We report the calculated elastic constant C44 and elastic constant C11 of 9 crystals that contain germanium. All values come from SevenNet-l3i5 runs in SevenNet 0.13.0.

```
crystal	structure	C44 (GPa)	C11 (GPa)
Si2Ge3C	I-4m2	48.00	119.6
Si3Ge5Sn2	I-4m2	28.61	107.9
Pd4Si3Ge	R3	8.09	206.9
Nb2V2SiGe	P4mm	72.70	211.9
GeSiC2	R3m	104.99	408.6
PbGeO3	R3c	59.22	257.8
LaAlGe	I4_1md	36.42	111.4
Os4Si3Ge	R3	52.08	271.1
LuNbGe2O8	I-4m2	70.04	320.7
```

With 408.6 GPa, GeSiC2 shows the highest elastic constant C11. Si3Ge5Sn2 shows the lowest, with 107.9 GPa. A higher elastic constant C11 mostly goes with a higher elastic constant C44. The trend does not hold for Pd4Si3Ge and LaAlGe. Although the elastic constant C11 of Pd4Si3Ge is higher (206.9 GPa versus 111.4 GPa), its elastic constant C44, 8.09 GPa, is lower than that of LaAlGe, 36.42 GPa.